**Computed transverse speed of sound and Young's modulus for crystals that contain bismuth**

Calculated values, PET-OMat-S in UPET: transverse speed of sound and Young's modulus for 16 crystals that contain bismuth, one row per crystal.

| crystal | structure | transverse speed of sound (km/s) | Young's modulus (GPa) |
|---|---|---|---|
| KBiO3 | cubic perovskite | 3.3 | 157 |
| AlB3Bi2As2 | Cm | 2.6 | 114 |
| TaNbGe2BiSb | Imm2 | 2.6 | 172 |
| Al3BiSbP | P3m1 | 2.5 | 71 |
| TaNb3Bi2As2 | Pmm2 | 2.5 | 163 |
| ScGeBiTe4 | Cmme | 1.9 | 58 |
| GaNiIrBi | Pmn2_1 | 1.8 | 110 |
| ScBi | rock salt | 1.8 | 68 |
| La4Bi3Sb | Pm-3m | 1.8 | 60 |
| BiAsSe4 | Cm | 1.3 | 28 |
| KBi2 | cubic Laves | 1.3 | 31 |
| Mg3Bi | Cu3Au type | 1.3 | 21 |
| Cu2AuBi3 | P-3m1 | 1.2 | 47 |
| NaAgBi2P4Se12 | P1 | 1.2 | 19 |
| ZnBiS | Pnma | 1.2 | 24 |
| PdPt3Bi8 | R-3 | 1.2 | 46 |

I get the lowest Young's modulus for NaAgBi2P4Se12 (19 GPa) and the highest Young's modulus for TaNbGe2BiSb (172 GPa). Crystals with a higher transverse speed of sound mostly have a higher Young's modulus as well, though not in every case. One exception is Mg3Bi: its transverse speed of sound is higher than that of Cu2AuBi3 (1.3 km/s against 1.2 km/s), yet its Young's modulus is lower (21 GPa against 47 GPa).

These calculations don't tell me whether all of these crystals can actually be made. Some exist only on paper.